# Computed band gap and maximum atomic spin moment for crystals of two elements

The table below lists the band gap and maximum atomic spin moment of 10 crystals of two elements, as calculated with r2SCAN in GPAW. The crystal structures used here had previously been relaxed with rev-vdW-DF2. The mean atomic mass listed in the table is obtained from the formula and not from the calculations.

| crystal | structure | mean atomic mass (u) | band gap (eV) | max. spin moment of an atom (μB) |
|---|---|---|---|---|
| ReTe2 | CdI2 type | 147.14 | 0.00 | 1.40 |
| CoI2 | CdI2 type | 104.24 | 0.37 | 2.36 |
| NiI2 | R-3m | 104.16 | 0.94 | 1.42 |
| FeI2 | CdI2 type | 103.21 | 0.00 | 3.42 |
| NiBr2 | R-3m | 72.83 | 1.67 | 1.54 |
| FeBr2 | CdI2 type | 71.88 | 0.00 | 3.49 |
| NiCl2 | R-3m | 43.20 | 2.20 | 1.60 |
| FeCl2 | R-3m | 42.25 | 0.00 | 3.52 |
| FeCl2 | CdI2 type | 42.25 | 0.00 | 3.52 |
| CrCl3 | R-3 | 39.59 | 2.39 | 2.78 |

As a rule, though not without exceptions, the crystals with the higher mean atomic mass are those with the smaller maximum atomic spin moment. The tendency is not followed by FeI2 and NiCl2. Here FeI2 has the higher mean atomic mass, 103.21 u compared with 43.20 u, while its maximum atomic spin moment of 3.42 μB is larger than the value of 1.60 μB for NiCl2. A monotonic decrease in maximum atomic spin moment is seen down the group in the series NiCl2 1.60 μB, NiBr2 1.54 μB, NiI2 1.42 μB. A close match in mean atomic mass does not imply a close match in maximum atomic spin moment. The mean atomic mass of NiI2 is 104.16 u and that of FeI2 is 103.21 u, while the corresponding maximum atomic spin moments are 1.42 μB and 3.42 μB.